For 12 films with (001) faces, the minimum direct gap, ionisation energy and electron affinity were calculated with LDA using SIESTA, and the results are given below. All calculations use crystal structures relaxed previously with PBEsol.

| crystal | crystal structure | film | minimum direct gap (eV) | ionisation energy (eV) | electron affinity (eV) |
|---|---|---|---|---|---|
| SiGe(001) | Pmma | 5.5 Å, H-capped | 1.8 | 5.3 | 3.5 |
| Ta3N5(001) | Cmcm | 10.2 Å | 1.2 | 4.8 | 3.8 |
| AlH3(001) | Pnnm | 8.6 Å | 2.1 | 5.7 | 3.8 |
| HfGeO4(001) | I4_1/a | 10.4 Å | 3.9 | 7.8 | 4.1 |
| Al2O3(001) | C2/m | 10.9 Å | 2.8 | 7.0 | 4.2 |
| MgGeO3(001) | C2/m | 6.2 Å | 2.8 | 7.2 | 4.4 |
| TaInO4(001) | P2/c | 5.2 Å | 2.7 | 7.0 | 4.5 |
| BaTiAg2Se4(001) | I222 | 8.4 Å | 1.2 | 5.6 | 4.5 |
| TiGeO4(001) | I4_1/a | 7.7 Å | 2.9 | 7.8 | 4.9 |
| ZnWO4(001) | P2/c | 9.9 Å | 3.0 | 7.9 | 5.1 |
| Al2Ga2GeO8(001) | C2/m | 15.2 Å | 1.3 | 7.0 | 5.7 |
| SnO2(001) | Pbcn | 10.5 Å | 0.5 | 7.5 | 7.0 |

At 7.9 eV, the ionisation energy of ZnWO4(001) is the highest in the table. The lowest is that of Ta3N5(001), at 4.8 eV. Across the table, the minimum direct gap tends to be larger in crystals whose ionisation energy is higher. The tendency does not hold for SnO2(001) and AlH3(001). Although the ionisation energy of SnO2(001), 7.5 eV, is higher than that of AlH3(001), 5.7 eV, its minimum direct gap of 0.5 eV is smaller than the 2.1 eV of AlH3(001). The mean ionisation energy is 7.4 eV for the 8 crystals that contain oxygen and 5.3 eV for the others.